### Calculated lattice parameter b, minimum optical phonon frequency and lattice parameter c of crystals of space group Immm that contain molybdenum

The table below collects the lattice parameter b, minimum optical phonon frequency and lattice parameter c of 6 crystals of space group Immm that contain molybdenum, all of them calculated with EAM in LAMMPS.

| crystal | b (Å) | min. optical phonon at Γ (cm⁻¹) | c (Å) |
|---|---|---|---|
| WMo3 | 4.469 | 146.1 | 8.931 |
| Ag2Mo | 4.261 | 86.2 | 8.688 |
| TiMo3 | 4.505 | 155.8 | 9.007 |
| Ta2WMo | 4.553 | 106.9 | 9.134 |
| AlMo3 | 4.545 | 137.1 | 9.090 |
| CoMo3 | 4.416 | 134.5 | 8.815 |

The lattice parameters c range from 8.688 Å for Ag2Mo up to 9.134 Å for Ta2WMo. Ranked by lattice parameter c or ranked by lattice parameter b, the crystals come out in the same order, without exception.